Table of crystals with the rock-salt structure that contain selenium: Fermi velocity and Poisson's ratio

With PBE in CP2K 2026.2, the Fermi velocity and Poisson's ratio were calculated for 6 crystals with the rock-salt structure that contain selenium. The results are listed in the table.

```
crystal	mean Fermi velocity (×10⁵ m/s)	Poisson's ratio
PtSe	10.68	0.3835
YSe	8.42	0.3328
LuSe	8.46	0.3724
ScSe	6.35	0.2921
CdSe	4.10	0.2948
LaSe	8.04	0.3215
```

Of all entries, the Poisson's ratio of PtSe is highest (0.3835). That of ScSe is lowest (0.2921). A tendency is seen between Poisson's ratio and Fermi velocity. Where the Poisson's ratio is higher, the Fermi velocity is mostly higher too. One exception is CdSe compared with ScSe: CdSe has the higher Poisson's ratio of the two (0.2948 against 0.2921), yet its Fermi velocity is lower (4.10 ×10⁵ m/s against 6.35 ×10⁵ m/s).